With PW91 in SIESTA 5.4.2, the band gaps were calculated for 11 crystals of space group P3m1. The table collects the results. For the crystal structures, a prior relaxation with PBEsol was used. The mean atomic mass is not a result of the calculations. It follows directly from the chemical formula.

```
crystal	band gap (eV)	mean atomic mass (u)
AlIn5Pt3	0.00	131.81
CoPdPt	0.00	120.14
TaWMoAs3	0.00	114.25
Al5GaSb6	0.64	77.93
SiPbC2	0.37	64.83
WSiC2	0.00	58.99
TaSiC2	0.00	58.26
Cd4SiGeO8	1.08	48.45
HfSiSn2O8	2.73	47.67
ZrSiSn2O8	2.76	40.39
TiSiSn2O8	2.89	36.78
```

Along TiSiSn2O8 2.89 eV, ZrSiSn2O8 2.76 eV, HfSiSn2O8 2.73 eV, where one element moves down its group of the periodic table, the band gap goes down at every step. A higher mean atomic mass usually comes with a smaller band gap in this table, with some exceptions. For Al5GaSb6 and TaSiC2 the tendency is reversed: mean atomic mass 77.93 u against 58.26 u, band gap 0.64 eV against 0.00 eV, so Al5GaSb6 has the higher mean atomic mass but the larger band gap. Cd4SiGeO8 and HfSiSn2O8 have nearly the same mean atomic mass (48.45 u and 47.67 u) but clearly different band gap: 1.08 eV against 2.73 eV. Of the entries, 3 contain tin. Their mean band gap is 2.79 eV, while the remaining crystals average 0.26 eV.